# Computed Debye temperature and density for crystals of space group P4/mbm

The table that follows reports the Debye temperature and density of 10 crystals of space group P4/mbm, each calculated with PBEsol in VASP.

```
crystal	elastic Debye temperature (K)	density (g/cm³)
Ti2RuSi2	583	5.9
TiTa2Si2	486	10.2
YB2C2	832	4.5
Ta3B2	514	15.1
Ti2WSi2	547	7.7
Ti2TaSi2	541	7.4
LiTaO3	577	6.9
ScB2C2	942	3.4
LiNbO3	703	4.4
LaB2C2	695	5.4
```

Of all the entries, ScB2C2 reaches the highest Debye temperature, 942 K, whereas TiTa2Si2 shows the lowest, 486 K. As a rule, though not without exceptions, a higher Debye temperature goes along with a lower density in this set. The trend does not hold for YB2C2 and LiNbO3. Although the Debye temperature of YB2C2, 832 K, is higher than that of LiNbO3, 703 K, its density is higher, at 4.5 g/cm³ against 4.4 g/cm³. The series ScB2C2 942 K, YB2C2 832 K, LaB2C2 695 K differs only in one element, which descends its group, and the Debye temperature falls with each step.